I ran GLLB-SC calculations in GPAW 26.7.0 for 11 crystals that contain hafnium, and the table below gives the minimum direct gaps that came out of them. I should add that the structures used here had already been relaxed with r2SCAN. The mean atomic mass in the table is not a result of the calculations but follows directly from the formula.

\begin{tabular}{lrr}
\hline
crystal & mean atomic mass (u) & minimum direct gap (eV) \\
\hline
HfSnO4 (Cmmm) & 60.2 & 4.912 \\
HfAl2Ru (F-43m) & 83.4 & 0.562 \\
HfTiO4 (P4/mmm) & 48.4 & 3.198 \\
HfSe2 (Pca2\_1) & 112.1 & 1.983 \\
Hf3Si3N8 (R3) & 52.3 & 4.899 \\
HfTiO4 (P2/c) & 48.4 & 5.511 \\
HfO2 (Pnma) & 70.2 & 6.002 \\
HfSiO4 (P-3m1) & 45.1 & 8.090 \\
Zr2HfTiO8 (I-42m) & 44.7 & 5.845 \\
Mg4HfSiO8 (C2/m) & 30.8 & 6.883 \\
HfSiC2 (P6\_3mc) & 57.6 & 2.236 \\
\hline
\end{tabular}

- Of all the crystals in the table, HfSiO4 has the largest minimum direct gap, at 8.090 eV, while HfAl2Ru has the smallest, at 0.562 eV.
- The minimum direct gap tends to move opposite to the mean atomic mass, in the sense that crystals whose mean atomic mass is higher mostly have a smaller minimum direct gap.
- HfO2 and HfTiO4 (P4/mmm) go against the trend. With a mean atomic mass of 70.2 u, HfO2 lies above HfTiO4 (P4/mmm) at 48.4 u, while its minimum direct gap is larger, at 6.002 eV against 3.198 eV.
- Averaged over the 7 crystals that contain oxygen, the minimum direct gap is 5.777 eV, compared with 2.420 eV for the rest.